## Table of electron affinity, minimum direct gap and ionisation energy for films with (100) faces

This table contains calculated electron affinity, minimum direct gap and ionisation energy for 14 films with (100) faces. Method: HSE06@PBE. Code: GPAW. The atomic positions and cell shapes come from an earlier relaxation with PBEsol.

| crystal | crystal structure | film | electron affinity (eV) | minimum direct gap (eV) | ionisation energy (eV) |
|---|---|---|---|---|---|
| In2PBr(100) | Pmn2_1 | 4.1 Å | 4.1 | 1.37 | 5.49 |
| Ga2InP3(100) | I-4m2 | 5.9 Å | 4.7 | 1.48 | 5.61 |
| Ga2AsP(100) | P-4m2 | 17.7 Å | 3.9 | 1.96 | 5.42 |
| MgZnHgTe3(100) | Imm2 | 8.9 Å | 3.6 | 2.08 | 5.66 |
| GaIn2P3(100) | Imm2 | 8.1 Å | 3.7 | 2.08 | 5.67 |
| ZnCd2SeS2(100) | Imm2 | 8.1 Å | 3.9 | 2.73 | 6.60 |
| GaAlN2(100) | Pmn2_1 | 4.7 Å | 3.4 | 2.89 | 6.34 |
| ZrGeO4(100) | Cmmm | 6.5 Å | 5.8 | 3.40 | 9.23 |
| PbBrF(100) | P4/nmm | 10.4 Å | 3.0 | 3.81 | 6.76 |
| MgZnO2(100) | Pmn2_1 | 6.5 Å | 3.3 | 4.00 | 7.25 |
| AlH3(100) | Pnnm | 8.1 Å | 2.5 | 4.15 | 6.22 |
| BaIF(100) | P4/nmm | 13.8 Å | 1.2 | 4.58 | 5.81 |
| YNbO4(100) | P2_1 | 15.3 Å | 3.5 | 4.59 | 7.99 |
| YAlO3(100) | Pnma | 8.0 Å | 2.4 | 5.16 | 7.55 |

The minimum direct gap is largest for YAlO3(100) and smallest for In2PBr(100), at 5.16 eV and 1.37 eV respectively. Crystals with a larger minimum direct gap tend to have a smaller electron affinity. The trend does not hold for ZrGeO4(100) relative to Ga2AsP(100): minimum direct gap 3.40 eV against 1.96 eV, electron affinity 5.8 eV against 3.9 eV. The crystal with the larger minimum direct gap thus has the larger electron affinity. Averaged over the 4 crystals that contain phosphorus, the minimum direct gap is 1.72 eV. The average over the others is 3.74 eV.